# Calculated density of states near the Fermi level and outward shift of the neighbours of point defects in crystals that contain carbon

For this numerical experiment the density of states near the Fermi level and outward shift of the neighbours of 8 point defects in crystals that contain carbon were calculated with PBEsol, using Quantum ESPRESSO, and the results are collected in the following table.

```
crystal    crystal structure                                                                                          defect  DOS within 0.4 eV of the Fermi level (states/eV per atom)  mean outward shift of neighbours (Å)
Ga2CO                   P3m1                                              Ga vacancy (next to 1 C and 3 O), cell of 35 atoms                                                       0.15                                  0.50
V2C                CdI2 type                                                                     V vacancy, cell of 26 atoms                                                       0.68                                  0.03
Hf4CN2                  Cmme                                                 C-on-N antisite (site 2 of 2), cell of 28 atoms                                                       0.46                                  0.00
ZrHf2CN2                Imm2                                                                    Zr vacancy, cell of 29 atoms                                                       0.21                                  0.09
Ti5CN4                  C2/m                                              Ti vacancy (next to 1 C and 5 N), cell of 29 atoms                                                       0.29                                  0.07
Nb2C                    Pnma                                                      Nb vacancy (site 1 of 2), cell of 23 atoms                                                       0.56                                  0.01
HfTi2CN2                  Cm  N vacancy (next to 3 Hf and 3 Ti), −1.5% biaxial strain in the (11-20) plane, cell of 23 atoms                                                       0.33                                  0.05
Ti2Nb2CN3               Cmmm                                             N vacancy (next to 2 Nb and 4 Ti), cell of 31 atoms                                                       0.37                                  0.05
```

The calculated outward shift of the neighbours reaches its largest value for the Ga vacancy in Ga2CO, namely 0.50 Å, and its smallest for the C-on-N antisite in Hf4CN2, namely 0.00 Å. As a rule, though not without exceptions, the crystals with a higher density of states near the Fermi level are those with a smaller outward shift of the neighbours. An exception to the trend appears when the V vacancy in V2C is compared with the C-on-N antisite in Hf4CN2. The density of states near the Fermi level of the V vacancy in V2C, 0.68 states/eV per atom, is higher than that of the C-on-N antisite in Hf4CN2, 0.46 states/eV per atom, and still its outward shift of the neighbours is larger, 0.03 Å against 0.00 Å.